**Calculated longitudinal speed of sound, elastic constant C11 and minimum optical phonon frequency of crystals of four elements**

The table lists the longitudinal speed of sound, elastic constant C11 and minimum optical phonon frequency of 13 crystals of four elements, calculated with SevenNet-l3i5 in SevenNet.

| crystal | structure | longitudinal speed of sound (km/s) | C11 (GPa) | min. optical phonon at Γ (cm⁻¹) |
|---|---|---|---|---|
| MgPbTeSe | R3m | 3.3 | 70.23 | 49.8 |
| MgCdPb2As4 | I-4 | 3.4 | 60.56 | 43.9 |
| Cu2HgSnSe4 | I-4 | 3.5 | 66.68 | 40.5 |
| Zr4Ti4ZnAg3 | I4mm | 4.5 | 138.13 | 34.1 |
| AlFeBi2O6 | R3 | 4.7 | 222.80 | 81.8 |
| Al3CoNiPt | P4mm | 5.2 | 211.89 | 60.7 |
| LuGa2InO6 | P-3m1 | 6.0 | 250.08 | 76.2 |
| Ca2LaRuO6 | R-3 | 6.2 | 216.01 | 121.1 |
| Ba2HfTiO6 | Fm-3m | 6.4 | 282.57 | 114.3 |
| AlGa3Cu4O8 | P-3m1 | 6.4 | 221.51 | 31.8 |
| ScVSi2S2 | P4mm | 6.4 | 169.07 | 99.2 |
| NaLaSi2O6 | P4/mmm | 7.5 | 226.14 | −161.6 |
| CaSc2TiO6 | R3 | 8.1 | 272.62 | 153.2 |

Among the crystals listed, Ba2HfTiO6 has the highest elastic constant C11, at 282.57 GPa, and MgCdPb2As4 the lowest elastic constant C11, at 60.56 GPa. In most pairs of crystals, the one whose elastic constant C11 is higher also has the higher longitudinal speed of sound.

Take AlFeBi2O6 and ScVSi2S2. The elastic constant C11 of AlFeBi2O6 is higher, 222.80 GPa against 169.07 GPa, but its longitudinal speed of sound, 4.7 km/s, is lower than that of ScVSi2S2, 6.4 km/s. AlFeBi2O6 and NaLaSi2O6 have nearly the same elastic constant C11 (222.80 GPa and 226.14 GPa) but clearly different values of the longitudinal speed of sound, at 4.7 km/s and 7.5 km/s.

In the table, negative phonon frequencies denote imaginary frequencies, which indicate that the structure is not stable in this form.